Density, degree of spin polarisation near the Fermi level and formation energy calculated for crystals of two elements

The table lists the density, degree of spin polarisation near the Fermi level and formation energy of 9 crystals of two elements, as calculated with PBEsol in VASP.

| crystal | structure | density (g/cm³) | degree of spin polarisation (%) | formation energy (eV/atom) |
|---|---|---|---|---|
| CoSi | Pnma | 6.410 | 9.5 | -0.624 |
| CoSi | P4/mmm | 6.931 | 11.7 | -0.538 |
| GaCo | R-3m | 8.820 | 43.3 | -0.127 |
| Fe2Pt | CdI2 type | 13.073 | 68.7 | 0.027 |
| Co4Rh | Immm | 10.077 | 40.1 | 0.062 |
| TiCu7 | Fm-3m | 8.478 | 52.4 | 0.086 |
| CeMg2 | cubic Laves | 4.086 | 65.7 | 0.095 |
| FeAu | R-3m | 14.457 | 69.2 | 0.256 |
| FeGe | P6_3/mmc | 6.348 | 59.5 | 0.380 |

Where the formation energy is higher, the degree of spin polarisation near the Fermi level is, as a rule, higher too. This tendency is not followed by TiCu7 and Fe2Pt. Although TiCu7 has the higher formation energy (0.086 eV/atom against 0.027 eV/atom), its degree of spin polarisation near the Fermi level is lower (52.4 % against 68.7 %). For the 4 crystals that contain cobalt, the degree of spin polarisation near the Fermi level averages 26.1 %, whereas the remaining crystals average 63.1 %.